# Density of states near the Fermi level and net spin moment per atom across crystals of space group I4/mmm

We calculate the density of states near the Fermi level and net spin moment per atom of 8 crystals of space group I4/mmm with PBE in CP2K 2026.2 and collect the values in the table below. All structures were relaxed with PBEsol before these calculations. We obtain the mean atomic mass from the formula, not from the calculations.

```
crystal   DOS within 0.2 eV of the Fermi level (states/eV per atom)  net moment per atom (μB)  mean atomic mass (u)
Rb3TiF6                                                       0.568                      0.10                  41.8
BaMn2Sb2                                                      0.816                      1.48                  98.1
CrNi3                                                         1.112                      0.00                  57.0
Mg4MnO5                                                       0.039                      0.48                  23.2
Ni2Cu                                                         1.341                      0.34                  60.3
NbRu2N3                                                       0.780                      0.00                  56.2
SrCo2P2                                                       0.653                      0.14                  53.5
TiAu2                                                         0.549                      0.12                 147.3
```

The density of states near the Fermi level and the net spin moment per atom show no clear relation in this table.